### A table of band gap and lattice parameter a for crystals of space group I-4m2 that contain sulfur

The table below lists 9 crystals of space group I-4m2 that contain sulfur with their band gap and lattice parameter a, all of them calculated with LDA in Quantum ESPRESSO.

```
crystal    band gap (eV)  a (Å)
MgCd4SeS4            1.1  4.090
ZnCd6S7              1.0  4.017
Cd4PbSeS4            0.9  4.165
Cd4SnSeS4            0.5  4.147
Cd4HgSeS4            0.4  4.116
Sc2SeS2              0.3  3.775
ZnHg6S7              0.0  4.043
ZrTiS4               0.0  4.895
CaMoS2Cl             0.0  3.816
```

Of all the crystals here, the lattice parameter a is largest for ZrTiS4 (4.895 Å) and smallest for Sc2SeS2 (3.775 Å). If you try to line up the band gaps against the lattice parameters a, no clear pattern comes out for these crystals.